**Calculated maximum atomic spin moment and maximum gap near the Fermi level of point defects in crystals that contain oxygen**

I ran AM05 calculations in VASP for 11 point defects in crystals that contain oxygen, and the table below gives the maximum atomic spin moment and maximum gap near the Fermi level that came out of them. I should add that the structures used here had already been relaxed with HSE06.

| crystal | crystal structure | defect | max. spin moment of an atom (μB) | max. gap near the Fermi level (eV) |
|---|---|---|---|---|
| Al2O3 | R-3c | Ag-doped, cell of 70 atoms | 0.74 | 4.16 |
| MgO | rock salt | 6.25% Nb | 2.21 | 4.02 |
| BeO | P4_2/mnm | P-doped, cell of 32 atoms | 0.33 | 3.75 |
| HfO2 | Pca2_1 | 6.25% H | 0.18 | 3.21 |
| Y2O3 | C2/m | Nb-doped, cell of 30 atoms | 1.40 | 3.12 |
| CaAl2O4 | P2_1/m | Sn-doped, cell of 28 atoms | 0.28 | 3.07 |
| LiNbO3 | R3c | In-doped, cell of 40 atoms | 0.42 | 3.02 |
| SrCa4O5 | C2/m | P-doped, cell of 30 atoms | 0.31 | 2.09 |
| ZrO2 | Pca2_1 | Sb-doped, cell of 48 atoms | 0.27 | 1.86 |
| LiO | P6_3/mmc | Zn-doped, cell of 72 atoms | 0.06 | 1.54 |
| In2Ge2O7 | C2/m | Bi-doped, cell of 33 atoms | 0.20 | 0.96 |

The maximum atomic spin moment ranges from 0.06 μB for Zn-doped LiO up to 2.21 μB for MgO with 6.25% Nb. The maximum gap near the Fermi level follows the maximum atomic spin moment fairly well, in the sense that crystals whose maximum atomic spin moment is larger mostly have a larger maximum gap near the Fermi level too. An example that does not follow the pattern is P-doped SrCa4O5, whose maximum atomic spin moment of 0.31 μB exceeds the 0.18 μB of HfO2 with 6.25% H, while the maximum gap near the Fermi level of P-doped SrCa4O5 (2.09 eV) is smaller than that of HfO2 with 6.25% H (3.21 eV).